# Electronic permittivity, Young's modulus and band gap across crystals that contain oxygen

The table below lists the electronic permittivity, Young's modulus and band gap of 13 crystals that contain oxygen, all calculated with PBEsol in VASP 6.6.1.

```
crystal    structure  electronic relative permittivity  Young's modulus (GPa)  band gap (eV)
MoTeO6          P4mm                               5.8                  273.9            0.3
NaAgH2O2    P2_12_12                               4.1                   30.9            1.4
AlGa2InO6      P-3m1                               4.1                  203.0            2.2
Ba2TiSiO6      Fm-3m                               5.6                  308.3            2.3
MgZnMo2O8         P2                               5.5                  118.0            2.4
TiO2            Pbcn                               7.5                  233.9            2.6
InBO3           R-3c                               3.7                  188.5            2.9
LuYAl2O6      P4/mmm                               4.6                  362.9            2.9
ScGaO3           R3c                               4.7                  204.2            3.9
YTaO4           P2/c                               4.7                  192.6            4.0
Ca2Nb2O7        C2/m                               3.6                   80.3            4.0
MgTa2O6         C2/m                               4.2                  125.4            4.4
RbClO4      P4_2/nmc                               2.2                   12.9            5.6
```

Electronic permittivity and Young's modulus broadly move in the same direction in this set: a higher electronic permittivity tends to come with a higher Young's modulus. For MgZnMo2O8 and AlGa2InO6, the electronic permittivity is 5.5 and 4.1, and the Young's modulus is 118.0 GPa and 203.0 GPa. Here the crystal with the higher electronic permittivity has the lower Young's modulus, against the tendency. The highest Young's modulus in the table belongs to LuYAl2O6 (362.9 GPa). The lowest belongs to RbClO4 (12.9 GPa).